Calculations with the unnamed plane-wave code at the PBE level supply the electron affinity, mean nearest-neighbour distance and in-plane Young's modulus of the 6 sheets that contain oxygen assembled in the table.

| crystal | electron affinity (eV) | mean nearest-neighbour distance (Å) | in-plane Young's modulus (N/m) |
|---|---|---|---|
| Au2SO4 | 4.2 | 1.661 | 28 |
| Bi2Se2O | 4.3 | 2.607 | 151 |
| La2Se2O | 4.4 | 2.657 | 153 |
| Y2Se2O | 4.6 | 2.517 | 187 |
| CrClO | 5.0 | 2.106 | 128 |
| MnPO3 | 5.3 | 1.705 | 66 |

No consistent connection between the electron affinity and the mean nearest-neighbour distance emerges from these data.